The following table gives the mean nearest-neighbour distance and density of 16 crystals of space group R-3m. The values are results of PET-MAD-S 1.6+D3(BJ) calculations carried out in UPET 0.3.1. The mean atomic mass is fixed by the composition and is not an outcome of the calculations.

| crystal | mean atomic mass (u) | mean nearest-neighbour distance (Å) | density (g/cm³) |
|---|---|---|---|
| LiRhO2 | 35.46 | 2.0755 | 6.4 |
| YAl4N5 | 26.69 | 2.0844 | 4.7 |
| InAgO2 | 63.67 | 2.1055 | 7.3 |
| YSc3Al4N8 | 27.73 | 2.1086 | 4.6 |
| Sc3AlN4 | 27.23 | 2.1668 | 4.4 |
| NaScO2 | 24.99 | 2.1900 | 3.6 |
| Sc4InN5 | 36.47 | 2.2389 | 5.3 |
| YSc2InN4 | 43.71 | 2.2857 | 5.9 |
| MgCl2 | 31.74 | 2.4973 | 2.4 |
| Li2BrCl | 32.31 | 2.6000 | 3.0 |
| MgBr2 | 61.37 | 2.6682 | 3.8 |
| NaInSe2 | 73.94 | 2.8145 | 5.2 |
| MgI2 | 92.70 | 2.9133 | 4.5 |
| KLaBr4 | 82.94 | 3.0605 | 4.0 |
| K5Br2Cl3 | 46.16 | 3.1547 | 2.4 |
| PbI2 | 153.67 | 3.2393 | 6.0 |

Sorting the table by mean nearest-neighbour distance shows the mean atomic mass increasing for the most part. An exception is MgCl2: its mean nearest-neighbour distance is larger than that of InAgO2 (2.4973 Å against 2.1055 Å), yet its mean atomic mass is lower (31.74 u against 63.67 u). The largest mean nearest-neighbour distance belongs to PbI2 (3.2393 Å) and the smallest to LiRhO2 (2.0755 Å). Each step down the group gives a higher value of mean nearest-neighbour distance: MgCl2 2.4973 Å, MgBr2 2.6682 Å, MgI2 2.9133 Å.